### Volume per atom and density of crystals of the CsCl type

We calculate the volume per atom and density of 10 crystals of the CsCl type with PET-OMAD-S in UPET and collect the values in the table below. The formula alone fixes the mean atomic mass, so it is not a calculated result.

| crystal | volume per atom (Å³) | mean atomic mass (u) | density (g/cm³) |
|---|---|---|---|
| AlGa | 17.082 | 48 | 4.700 |
| MgZr | 21.111 | 58 | 4.544 |
| CsBr | 38.059 | 106 | 4.643 |
| LiI | 27.691 | 67 | 4.013 |
| ScCu | 16.529 | 54 | 5.450 |
| KBa | 65.857 | 88 | 2.224 |
| VCr | 11.883 | 51 | 7.192 |
| LiPd | 12.688 | 57 | 7.418 |
| ScCd | 21.146 | 79 | 6.179 |
| BiSb | 27.996 | 165 | 9.809 |

In most pairs of crystals, the one with the larger volume per atom also has the higher mean atomic mass. AlGa breaks the pattern relative to LiPd. Its volume per atom is larger (17.082 Å³ against 12.688 Å³), and still its mean atomic mass is lower (48 u against 57 u).

Likewise, KBa shows a larger volume per atom than BiSb (65.857 Å³ versus 27.996 Å³) and still has a mean atomic mass (88 u) that is lower than that of BiSb (165 u). VCr shows the smallest volume per atom, 11.883 Å³, and KBa the largest, 65.857 Å³. The volume per atom barely separates LiI (27.691 Å³) from BiSb (27.996 Å³), while the mean atomic mass does: 67 u against 165 u.